Calculated values of density, effective electron mass and volume per atom for crystals that contain yttrium

In the following table you will find 9 crystals that contain yttrium together with their density, effective electron mass and volume per atom. All of these numbers were calculated with LDA in GPAW.

| crystal | density (g/cm³) | electron mass (mₑ) | volume per atom (Å³) |
|---|---|---|---|
| LuY3Pt4Sb4 (P-43m) | 10.6 | 0.06 | 22.4 |
| Y2CdSe4 (spinel) | 5.3 | 0.13 | 27.0 |
| YInAg2Te4 (P222_1) | 5.9 | 0.15 | 32.8 |
| YInAg2Se4 (I-4) | 5.6 | 0.18 | 27.2 |
| YTaGe2O6 (Fm-3m) | 6.3 | 0.28 | 13.5 |
| YAlO3 (P3m1) | 4.8 | 0.39 | 11.4 |
| LaYH6O6 (P-6) | 4.5 | 0.55 | 8.8 |
| YAgTe2 (I-42d) | 5.5 | 0.98 | 34.1 |
| LaYV2O8 (I-4m2) | 4.7 | 1.07 | 13.6 |

The density ranges from 4.5 g/cm³ for LaYH6O6 to 10.6 g/cm³ for LuY3Pt4Sb4. A higher density usually goes with a smaller effective electron mass here. The tendency does not hold for YTaGe2O6 and Y2CdSe4. The density of YTaGe2O6 is 6.3 g/cm³ and that of Y2CdSe4 is 5.3 g/cm³, but the effective electron mass of YTaGe2O6, 0.28 mₑ, is larger than the 0.13 mₑ of Y2CdSe4. Compare YInAg2Se4 with YAgTe2. With 5.6 g/cm³ and 5.5 g/cm³, the two are almost alike in density, yet the effective electron mass is 0.18 mₑ for YInAg2Se4 and 0.98 mₑ for YAgTe2. Not all of these crystals are known to be makeable, and calculations of this kind cannot settle that. Some exist only on paper.